Crystals of three elements: band gaps

For this report I calculated the band gaps of 14 crystals of three elements, using HSE06 in PySCF 2.15.1, and the results are gathered in the table below. All structures had first been relaxed with r2SCAN, and these relaxed structures were then used for the calculations. The column for mean atomic mass follows from the formula alone and did not need any calculation.

| crystal | structure | band gap (eV) | mean atomic mass (u) |
|---|---|---|---|
| ZnHgSe2 | P6_3mc | 0.42 | 106.0 |
| Ge3SnTe4 | C2/m | 0.42 | 105.9 |
| Ca3PbO | Pm-3m | 0.44 | 68.7 |
| YNiSb | half-Heusler | 0.47 | 89.8 |
| Si3Ge4Sn | Amm2 | 0.61 | 61.7 |
| InAlSb2 | R3m | 0.97 | 96.3 |
| CdPb2S3 | Immm | 1.09 | 103.8 |
| K3AuO | Pm-3m | 1.27 | 66.1 |
| YGaN2 | P-4m2 | 1.50 | 46.7 |
| ZrPN3 | Amm2 | 1.52 | 32.8 |
| Ga2AsP | Pmn2_1 | 1.84 | 61.3 |
| SrSnO3 | cubic perovskite | 2.66 | 50.9 |
| TiGeO3 | cubic perovskite | 3.18 | 33.7 |
| RbClO3 | R3m | 6.85 | 33.8 |

Broadly speaking, the mean atomic mass falls as the band gap rises, though there are some exceptions. One exception concerns CdPb2S3 and Ca3PbO. The band gap is larger for CdPb2S3 (1.09 eV) than for Ca3PbO (0.44 eV), while the mean atomic mass of CdPb2S3, at 103.8 u, is higher than that of Ca3PbO, at 68.7 u.